**Crystals of space group R32 compared by formation energy and band gap**

The table collects calculated formation energy and band gap for 15 crystals of space group R32. The method was PBE, and the program VASP. The column for mean atomic mass is included for comparison. It is fixed by the formula rather than obtained from the calculations.

```
crystal        formation energy (eV/atom)  band gap (eV)  mean atomic mass (u)
AlB2As3                            0.3762            0.0                    46
Ag5Bi                              0.0581            0.0                   125
Cd5Sn                              0.0451            0.0                   113
In5Sn                              0.0223            0.0                   115
Ba2Si3C                            0.0122            0.0                    62
TaRu11                            -0.0440            0.0                   108
Ca2Si3C                           -0.1098            0.0                    29
Ca2Si3B                           -0.2605            0.0                    29
SrGeS3                            -0.7338            0.0                    51
AlInS3                            -0.7424            1.3                    48
NaLiNb2S6                         -0.8751            0.0                    41
LiCuBi2O6                         -0.9738            0.0                    58
Cs3Rb5Pb2Cl12                     -1.7923            4.4                    76
AlIn3O6                           -1.8767            1.6                    47
CeGa2PbO6                         -2.0194            0.5                    58
```

The highest formation energy in the table belongs to AlB2As3, at 0.3762 eV/atom, and the lowest to CeGa2PbO6, at -2.0194 eV/atom. As a rule, though not always, the crystals whose formation energy is higher are those whose band gap is smaller. An exception is AlInS3: its formation energy is higher than that of LiCuBi2O6 (-0.7424 eV/atom against -0.9738 eV/atom), yet its band gap is larger (1.3 eV against 0.0 eV). The mean formation energy is -1.6233 eV/atom for the 3 crystals that contain oxygen and -0.3370 eV/atom for the rest of the table.